Using PBE as implemented in VASP, the volume per atom and density were calculated for 9 crystals of space group P-6m2. The results are shown below. No calculation is needed for the mean atomic mass, which is determined by the formula alone.

| crystal | volume per atom (Å³) | mean atomic mass (u) | density (g/cm³) |
|---|---|---|---|
| TiNbVN3 | 9.822 | 38.96 | 6.6 |
| Na2LiBiO4 | 14.310 | 40.74 | 4.7 |
| Ti4ZnGaC2 | 13.863 | 43.82 | 5.2 |
| TaNbN2 | 10.939 | 75.47 | 11.5 |
| Co6WMo | 11.520 | 79.17 | 11.4 |
| In6GeS | 31.884 | 99.20 | 5.2 |
| InAg9Sn2 | 19.943 | 110.26 | 9.2 |
| La4Bi2O3 | 25.999 | 113.51 | 7.2 |
| GaIr2As | 16.686 | 132.27 | 13.2 |

As a rule, the volume per atom and the mean atomic mass rise together here, although the rule need not hold for every pair. Check In6GeS and GaIr2As for yourself. In6GeS has the larger volume per atom (31.884 Å³, against 16.686 Å³ for GaIr2As), yet its mean atomic mass (99.20 u) is lower than that of GaIr2As (132.27 u). In this set, no crystal has a volume per atom above that of In6GeS (31.884 Å³), and none has one below that of TiNbVN3 (9.822 Å³).